Calculated band gap and mean nearest-neighbour distance for sheets that contain platinum

Here we turn to 17 sheets that contain platinum. Their band gap and mean nearest-neighbour distance, as calculated with PBE in GPAW 26.7.0, are listed in the table that follows.

| crystal | band gap (eV) | mean nearest-neighbour distance (Å) |
|---|---|---|
| Pt2SnTe6 | 0.376 | 2.73 |
| Pt3Te2 | 0.000 | 2.66 |
| Zr2Pt2Te3Se5 | 0.000 | 2.61 |
| ZrPtTe2S2 | 0.000 | 2.55 |
| TiPtSe4 | 0.000 | 2.55 |
| Pt2Pb2Se5S3 | 0.637 | 2.54 |
| Pt2SnPbSe5S3 | 0.609 | 2.52 |
| PtMoTe2S2 | 0.000 | 2.51 |
| Zr3PtSeS7 | 0.687 | 2.49 |
| Ta2PtSe4S2 | 0.000 | 2.49 |
| PtSn2S6 | 1.488 | 2.48 |
| Pt2Sn2Se3S5 | 0.845 | 2.48 |
| Pt3Ge5Se5S3 | 0.000 | 2.46 |
| Pt3Se4S2 | 1.471 | 2.46 |
| ZrPtSeS3 | 0.919 | 2.45 |
| Zr2Pt2SeS7 | 0.993 | 2.45 |
| Pt2SeS3 | 1.514 | 2.42 |

In the table, Pt2SnTe6 has the largest mean nearest-neighbour distance and Pt2SeS3 the smallest, with values of 2.73 Å and 2.42 Å respectively. On the whole, crystals with a larger band gap tend to have a smaller mean nearest-neighbour distance, although the trend is not without exceptions. The tendency does not hold for Pt2Pb2Se5S3 and Pt3Ge5Se5S3. With a larger band gap (0.637 eV against 0.000 eV), Pt2Pb2Se5S3 still has a larger mean nearest-neighbour distance (2.54 Å against 2.46 Å).